Table of shear modulus and minimum optical phonon frequency for crystals that contain aluminium

MACE 0.3.16 was used with MACE-MPA-0 to calculate the shear modulus and minimum optical phonon frequency of the 13 crystals that contain aluminium tabulated below.

```
crystal          structure  shear modulus (GPa)  min. optical phonon at Γ (cm⁻¹)
ZnAlPd        half-Heusler                 11.4                              161
ErAlAu        half-Heusler                 19.1                              113
Al2CoCu2              Imm2                 44.5                              110
Al2Ga3Fe5             C2/m                 47.2                               77
La2AlRuO6              R-3                 53.6                               59
Al5Cu3Ru2             C2/m                 66.9                               63
Mg2Al2GaInO8            Pm                 68.5                              113
AlGa2In2N5            Imm2                 73.7                               86
AlGa4InN6             P3m1                 91.5                               63
Ba2TaAlO6            Fm-3m                 93.4                              133
Sc2AlGaN4           P4/mmm                123.6                               77
TaAlRu2             P4/mmm                132.0                              136
Sc7AlN8               C2/m                154.0                              151
```

Within this table, shear modulus and minimum optical phonon frequency show no clear relationship. Across the set, minimum optical phonon frequency ranges from 59 cm⁻¹ for La2AlRuO6 to 161 cm⁻¹ for ZnAlPd. Of the crystals in the table, 5 contain gallium. Their mean minimum optical phonon frequency is 83 cm⁻¹, whereas the others average 116 cm⁻¹.